The formation energy, mean nearest-neighbour distance and elastic constant C11 given here for 8 crystals of space group P3m1 are computed values. They come from PBE calculations carried out with Quantum ESPRESSO 7.5. The column for mean atomic mass needs no calculation. The formula of each crystal determines it.

\begin{tabular}{lrrrr}
\hline
crystal & formation energy (eV/atom) & mean nearest-neighbour distance (Å) & mean atomic mass (u) & C11 (GPa) \\
\hline
Cd2TeSe & -0.52 & 2.7344 & 107.8 & 58.18 \\
ZnCdHgS3 & -0.52 & 2.4669 & 79.1 & 84.01 \\
YAlIn2N4 & -0.56 & 2.0836 & 50.2 & 197.31 \\
Be3HgS4 & -0.72 & 2.1496 & 44.5 & 125.36 \\
YScInN3 & -1.08 & 2.3301 & 48.5 & 327.91 \\
YScGaN3 & -1.14 & 2.2624 & 40.9 & 321.20 \\
YScAlN3 & -1.47 & 2.2286 & 33.8 & 350.77 \\
LuYO3 & -3.55 & 2.2358 & 62.4 & 251.06 \\
\hline
\end{tabular}

The elastic constant C11 of YScAlN3 is the highest in this set, at 350.77 GPa. At the other end, Cd2TeSe has an elastic constant C11 of 58.18 GPa. Formation energy and elastic constant C11 tend to move in opposite directions. Where the formation energy is higher, the elastic constant C11 is usually lower. Compare YScInN3 with LuYO3. The formation energy is -1.08 eV/atom for YScInN3 and -3.55 eV/atom for LuYO3. The elastic constant C11, however, is 327.91 GPa for YScInN3 and 251.06 GPa for LuYO3, so that of YScInN3 is higher.